### Density of states near the Fermi level and work function for a set of films that contain titanium

Using VASP 6.6.1 with RPBE, the density of states near the Fermi level and work function were calculated for 10 films that contain titanium, and the table below gives the values. The crystal structures had been relaxed beforehand with PBEsol.

| crystal | crystal structure | film | DOS within 0.2 eV of the Fermi level (states/eV per atom) | work function (eV) |
|---|---|---|---|---|
| TiCoMo(010) | Ima2 | 11.7 Å | 1.19 | 3.5 |
| Ti2Mo3(100) | – | 13 Å, Ti at the surface | 1.15 | 3.3 |
| TiVSi2(100) | Immm | 3.4 Å | 0.95 | 3.5 |
| Ti2Al3Co(110) | P4mm | 8.2 Å | 0.89 | 4.0 |
| Ti2SiC(010) | Pmc2_1 | 4.7 Å | 0.88 | 4.3 |
| TiAl3(100) | I4/mmm | 5.7 Å | 0.83 | 4.3 |
| TiGa3(100) | I4/mmm | 7.5 Å | 0.72 | 4.2 |
| HfTiSi4(010) | Amm2 | 7.2 Å | 0.66 | 4.4 |
| TiNbSi4(010) | Amm2 | 7.0 Å | 0.50 | 4.4 |
| TiWC2(11-20) | R-3m | 9.1 Å | 0.37 | 4.1 |

A tendency can be seen for the work function to be smaller in crystals whose density of states near the Fermi level is higher. An exception to the tendency is found in Ti2SiC(010) and TiWC2(11-20), where the density of states near the Fermi level is higher for Ti2SiC(010) (0.88 states/eV per atom versus 0.37 states/eV per atom) while the work function of Ti2SiC(010) is larger (4.3 eV versus 4.1 eV). The density of states near the Fermi level spans from 0.37 states/eV per atom for TiWC2(11-20) up to 1.19 states/eV per atom for TiCoMo(010).